### Mean nearest-neighbour distance, formation energy and maximum zone-centre phonon frequency without LO shift, computed for crystals of space group P-43m

This table contains 8 crystals of space group P-43m with their mean nearest-neighbour distance, formation energy and maximum zone-centre phonon frequency without LO shift, calculated with PET-OMat-S in UPET.

| crystal | mean nearest-neighbour distance (Å) | formation energy (eV/atom) | max. phonon at Γ, no LO shift (cm⁻¹) |
|---|---|---|---|
| Na3CaYTe4 | 3.03 | -1.03 | 216.7 |
| Pr3BePTe4 | 2.73 | -0.94 | 505.2 |
| In4As3P | 2.63 | -0.23 | 278.5 |
| Si7Ge | 2.38 | 0.01 | 493.9 |
| GePb7 | 2.89 | 0.29 | 154.6 |
| Au4BrN | 2.09 | 0.49 | 603.4 |
| Fe4As | 2.26 | 0.71 | 364.5 |
| Sn5C3 | 2.35 | 0.92 | 458.8 |

The largest value of mean nearest-neighbour distance belongs to Na3CaYTe4 (3.03 Å), the smallest to Au4BrN (2.09 Å). Crystals with a higher formation energy tend to have a smaller mean nearest-neighbour distance. One exception: formation energy is 0.29 eV/atom for GePb7 and -0.23 eV/atom for In4As3P, while mean nearest-neighbour distance is 2.89 Å for GePb7 and 2.63 Å for In4As3P, so the mean nearest-neighbour distance of GePb7 is larger despite its higher formation energy.